The table lists width of the top valence band and density for 10 crystals that contain hafnium, calculated with PBEsol in the unnamed plane-wave code.

| crystal | structure | top valence band width (eV) | density (g/cm³) |
|---|---|---|---|
| HfSnO3 | R-3 | 1.36 | 6.62 |
| HfS2 | CdI2 type | 2.39 | 6.63 |
| HfTiO4 | P2_12_12 | 0.72 | 7.21 |
| SrHfO3 | cubic perovskite | 0.83 | 7.54 |
| SrHfO3 | Imma | 0.40 | 7.72 |
| SrHfO3 | I4/mcm | 0.43 | 7.72 |
| HfO2 | CdI2 type | 1.05 | 8.68 |
| HfO2 | P2_1/c | 0.73 | 10.19 |
| HfO2 | Pca2_1 | 0.83 | 10.57 |
| HfO2 | P4_2/nmc | 1.02 | 10.63 |

The width of the top valence band is largest for HfS2 (2.39 eV) and smallest for SrHfO3 (Imma) (0.40 eV). Width of the top valence band and density show no clear relation in this table. Mean width of the top valence band: 0.55 eV for the 3 crystals that contain strontium, 1.16 eV for the rest.